**Density of states near the Fermi level and work function of films that contain zirconium**

Each row gives one of 6 films that contain zirconium. The columns hold the density of states near the Fermi level and work function, as calculated with PBEsol in VASP 6.6.1. PBE was used for the preceding structure relaxation.

| crystal | crystal structure | film | DOS within 0.2 eV of the Fermi level (states/eV per atom) | work function (eV) |
|---|---|---|---|---|
| ZrHfC2(001) | – | 9 Å, Hf at the surface | 0.2 | 4.1 |
| ZrN(001) | rock salt | 13.8 Å | 0.3 | 2.4 |
| ZrTi2N3(001) | Immm | 9.3 Å | 0.4 | 3.4 |
| ZrAl3(100) | I4/mmm | 5.9 Å | 0.7 | 4.2 |
| ZrTiGe2(010) | Amm2 | 7.7 Å | 0.8 | 3.8 |
| ZrHf(11-20) | WC type | 4.8 Å | 1.3 | 3.4 |

The largest work function here is 4.2 eV, for ZrAl3(100). The smallest is 2.4 eV, for ZrN(001). In this set, the work function does not follow the density of states near the Fermi level in any clear way.